## Crystals of three elements and their mean nearest-neighbour distance and density

We consider here 9 crystals of three elements, whose mean nearest-neighbour distance and density were computed with SevenNet-0 in SevenNet and are listed in the table that follows. The mean atomic mass depends only on the formula and is therefore not a calculated quantity.

```
crystal           mean nearest-neighbour distance (Å)  mean atomic mass (u)  density (g/cm³)
Pb2TeO (R-3m)                                   2.866                   139             8.93
NaPd4Sb2 (R-3m)                                 2.739                    99             8.11
Zr3HfSe8 (P-42m)                                2.736                    90             6.30
HfPtS4 (P-4m2)                                  2.453                    84             7.23
AlCu2Ag (F-43m)                                 2.626                    65             7.80
Sr3SeO2 (P-3m1)                                 2.734                    62             4.79
CrMoN2 (R-3m)                                   2.075                    44             7.81
ScCuS2 (R-3m)                                   2.251                    43             3.27
MgZnO2 (Pmc2_1)                                 1.991                    30             4.09
```

A larger mean nearest-neighbour distance tends to accompany a higher mean atomic mass in this table. Compare Sr3SeO2 with HfPtS4: the mean nearest-neighbour distance is larger for Sr3SeO2 (2.734 Å, against 2.453 Å), whereas the mean atomic mass is lower (62 u, against 84 u). At 2.866 Å, the mean nearest-neighbour distance of Pb2TeO is the largest in the table, whereas that of MgZnO2, at 1.991 Å, is the smallest.